Calculated values of the Poisson's ratio, density and bulk modulus for 13 crystals of space group P4/mmm that contain oxygen are collected in the table. The calculations used PET-OMat-S in UPET 0.3.1.

\begin{tabular}{lrrr}
\hline
crystal & Poisson's ratio & density (g/cm³) & bulk modulus (GPa) \\
\hline
CrPbO2 & 0.3345 & 8.1 & 108 \\
La2AlGaO6 & 0.2500 & 6.8 & 183 \\
La3Al2FeO9 & 0.2052 & 6.6 & 156 \\
W2TeO9 & 0.2204 & 6.2 & 189 \\
BaZrFe2O6 & 0.3350 & 6.0 & 147 \\
ReMoO6 & 0.2339 & 5.7 & 213 \\
BaSrZr2O6 & 0.2512 & 5.6 & 149 \\
CrW2O9 & 0.2181 & 5.6 & 154 \\
WMoO6 & 0.2523 & 5.5 & 206 \\
Sr2MnCrO6 & 0.2537 & 5.4 & 141 \\
SrCoCO2 & 0.3651 & 5.3 & 125 \\
MgZnO2 & 0.2620 & 5.1 & 153 \\
MoTeO6 & 0.2023 & 4.8 & 179 \\
\hline
\end{tabular}

A higher bulk modulus mostly goes with a lower Poisson's ratio in this table. Against this tendency, WMoO6 has a higher bulk modulus than CrW2O9 (206 GPa against 154 GPa) and still a higher Poisson's ratio (0.2523 against 0.2181). A second exception involves ReMoO6 and MoTeO6. ReMoO6 has the higher bulk modulus (213 GPa against 179 GPa), yet its Poisson's ratio of 0.2339 is higher than the 0.2023 found for MoTeO6. Looking at the bulk modulus column, the highest value belongs to ReMoO6 (213 GPa) and the lowest to CrPbO2 (108 GPa).